Calculated Debye temperature, elastic constant C13 and elastic constant C12 of crystals of three elements

The table below lists the Debye temperature, elastic constant C13 and elastic constant C12 of 13 crystals of three elements, all calculated with PET-MAD-S 1.6+D3(BJ) in UPET.

```
crystal	structure	elastic Debye temperature (K)	C13 (GPa)	C12 (GPa)
Hg3SeS2	P3m1	141	40.10	48.58
NaAgSe	P4/nmm	187	32.41	24.05
InAlSb2	P-4m2	221	37.97	23.34
SrSiAs2	I-42d	250	33.62	50.01
Y4As2Se3	P-6m2	256	25.43	62.99
In2CS	P3m1	291	36.86	54.73
Zn2SeS	P-4m2	312	57.05	32.41
Al2SbAs	R3m	316	32.19	37.06
Ga6As5P	P3m1	338	27.65	45.27
ZnGeN2	R-3m	612	90.70	153.36
ScInN2	R-3m	617	100.60	113.25
YSc4N5	I4/m	827	78.58	80.46
Al4GaN5	R3m	862	71.90	109.11
```

On the whole, a higher elastic constant C12 goes with a higher Debye temperature in this table. Check Y4As2Se3 and Ga6As5P for yourself. Y4As2Se3 has the higher elastic constant C12 (62.99 GPa, against 45.27 GPa for Ga6As5P), yet its Debye temperature (256 K) is lower than that of Ga6As5P (338 K). The trend also fails for Hg3SeS2 and Zn2SeS: Hg3SeS2 has the higher elastic constant C12 of the two (48.58 GPa against 32.41 GPa), but its Debye temperature is lower, 141 K compared with 312 K for Zn2SeS. Of the crystals in the table, Al4GaN5 has the highest Debye temperature, 862 K, and Hg3SeS2 the lowest, 141 K.